## Minimum direct gap and effective electron mass for a set of crystals of space group P6_3mc

This table gives the minimum direct gap and effective electron mass of 8 crystals of space group P6_3mc. The figures were calculated, using PBE within CP2K. We take the structures as relaxed with r2SCAN, a separate method from the one behind the tabulated values. The mean atomic mass in the table is not a calculated result. It follows directly from the chemical formula.

| crystal | minimum direct gap (eV) | electron mass (mₑ) | mean atomic mass (u) |
|---|---|---|---|
| MgZn4O5 | 1.1 | 0.191 | 37 |
| MgS | 3.3 | 0.250 | 28 |
| HfSiC2 | 1.2 | 0.319 | 58 |
| CdS | 1.1 | 0.121 | 72 |
| HfGeO4 | 4.6 | 0.743 | 53 |
| ZnS | 2.1 | 0.172 | 49 |
| ZnHgS2 | 0.4 | 0.065 | 83 |
| ZrSiC2 | 0.7 | 0.224 | 36 |

The minimum direct gap ranges from 0.4 eV for ZnHgS2 up to 4.6 eV for HfGeO4. As a general trend, a crystal with a larger effective electron mass tends to have a larger minimum direct gap too. Compare ZrSiC2 with ZnS. The effective electron mass is 0.224 mₑ for ZrSiC2 and 0.172 mₑ for ZnS, so ZrSiC2 has the larger effective electron mass, but its minimum direct gap is smaller: 0.7 eV against 2.1 eV.